Surface energy and mean nearest-neighbour distance of films with (10-10) faces, a worked exercise

Consider the following 15 films with (10-10) faces. Their surface energy and mean nearest-neighbour distance were calculated using UPET 0.3.1 at the PET-OMat-S level, and the results are given in the table.

```json
[
  {"crystal": "Cu5Pt(10-10)", "crystal structure": "P-3m1", "film": "6.8 Å", "surface energy (J/m²)": 1.627, "mean nearest-neighbour distance (Å)": 2.498},
  {"crystal": "In3Ag2(10-10)", "crystal structure": "P-3m1", "film": "4.1 Å", "surface energy (J/m²)": 0.627, "mean nearest-neighbour distance (Å)": 2.898},
  {"crystal": "Cu5W(10-10)", "crystal structure": "P6_322", "film": "3.9 Å", "surface energy (J/m²)": 1.833, "mean nearest-neighbour distance (Å)": 2.464},
  {"crystal": "Ta2C(10-10)", "crystal structure": "CdI2 type", "film": "10.7 Å", "surface energy (J/m²)": 3.220, "mean nearest-neighbour distance (Å)": 2.159},
  {"crystal": "NiCuTe2(10-10)", "crystal structure": "P-3m1", "film": "3.6 Å", "surface energy (J/m²)": 0.400, "mean nearest-neighbour distance (Å)": 2.616},
  {"crystal": "Na3LiI4(10-10)", "crystal structure": "R-3m", "film": "5.2 Å", "surface energy (J/m²)": 0.146, "mean nearest-neighbour distance (Å)": 2.963},
  {"crystal": "BN(10-10)", "crystal structure": "wurtzite", "film": "11.0 Å", "surface energy (J/m²)": 2.040, "mean nearest-neighbour distance (Å)": 1.514},
  {"crystal": "RhPb(10-10)", "crystal structure": "P6/mmm", "film": "11.4 Å", "surface energy (J/m²)": 0.946, "mean nearest-neighbour distance (Å)": 2.776},
  {"crystal": "Zr2HfN3(10-10)", "crystal structure": "P-3m1", "film": "11.1 Å", "surface energy (J/m²)": 2.270, "mean nearest-neighbour distance (Å)": 2.179},
  {"crystal": "GaP(10-10)", "crystal structure": "wurtzite", "film": "10.1 Å", "surface energy (J/m²)": 0.644, "mean nearest-neighbour distance (Å)": 2.341},
  {"crystal": "Co2PtSi6(10-10)", "crystal structure": "P-3m1", "film": "13.2 Å", "surface energy (J/m²)": 1.501, "mean nearest-neighbour distance (Å)": 2.308},
  {"crystal": "FeGe(10-10)", "crystal structure": "P6/mmm", "film": "15.6 Å", "surface energy (J/m²)": 1.247, "mean nearest-neighbour distance (Å)": 2.446},
  {"crystal": "AlSb(10-10)", "crystal structure": "wurtzite", "film": "11.4 Å", "surface energy (J/m²)": 0.481, "mean nearest-neighbour distance (Å)": 2.665},
  {"crystal": "TiWN2(10-10)", "crystal structure": "P-3m1", "film": "9.8 Å", "surface energy (J/m²)": 0.976, "mean nearest-neighbour distance (Å)": 2.048},
  {"crystal": "Ti2CN(10-10)", "crystal structure": "R-3m", "film": "5.2 Å", "surface energy (J/m²)": 3.323, "mean nearest-neighbour distance (Å)": 1.958}
]
```

Of all the crystals listed, Na3LiI4(10-10) has the largest mean nearest-neighbour distance (2.963 Å) and BN(10-10) the smallest (1.514 Å). As a general tendency, where the surface energy is higher, the mean nearest-neighbour distance is smaller. This does not hold for every pair. Although the surface energy of Cu5W(10-10) (1.833 J/m²) is higher than that of TiWN2(10-10) (0.976 J/m²), the mean nearest-neighbour distance of Cu5W(10-10) is larger: 2.464 Å against 2.048 Å.